### Crystals of space group Cm: density, volume per atom and minimum direct gap

I computed density, volume per atom and minimum direct gap for 16 crystals of space group Cm with LDA, using CP2K. The results are in the table. Unlike the other columns, the mean atomic mass needs no calculation. The formula gives it.

```
crystal,density (g/cm³),mean atomic mass (u),volume per atom (Å³),minimum direct gap (eV)
Al4GaBN6,3.94,22.71,9.580,4.177
B3AsP2,3.93,28.22,11.922,1.368
Al2GaInO6,5.25,33.45,10.578,2.600
Al3AsP2,2.91,36.30,20.749,1.900
YAl3In2N6,5.23,40.29,12.800,1.740
ScGaInN3,5.62,45.25,13.371,1.477
Y2ScInN4,6.37,49.20,12.818,1.258
Mg2ZnCdSeS3,3.67,50.19,22.690,1.821
Ga3AsP2,4.67,57.67,20.497,0.994
Ga2AsP,4.87,61.34,20.913,1.036
AlGaInAs3,5.05,72.72,23.899,0.540
Mo4Se5S3,6.48,72.90,18.691,1.385
ZrGePb2N4,8.42,79.29,15.639,2.252
In3AsP2,5.17,80.22,25.760,0.221
Cd2TeS,5.58,96.12,28.605,0.640
BiSb3Te2Se4,6.83,114.53,27.866,0.440
```

The minimum direct gap ranges from 0.221 eV for In3AsP2 to 4.177 eV for Al4GaBN6. Where the minimum direct gap is larger, the volume per atom is mostly smaller. Compare Al3AsP2 and B3AsP2. The minimum direct gap of Al3AsP2 is larger (1.900 eV against 1.368 eV), but its volume per atom, 20.749 Å³, is larger than that of B3AsP2, 11.922 Å³. I see one more departure in Mg2ZnCdSeS3 and Y2ScInN4. Although Mg2ZnCdSeS3 has the larger minimum direct gap at 1.821 eV (Y2ScInN4: 1.258 eV), the volume per atom of Mg2ZnCdSeS3 is larger, at 22.690 Å³ compared with 12.818 Å³ for Y2ScInN4. 5 crystals contain aluminium. Their minimum direct gap averages 2.191 eV, against 1.172 eV for the remaining ones.

Measured volumes are usually a little larger than those from LDA, so the densities here are likely slightly high.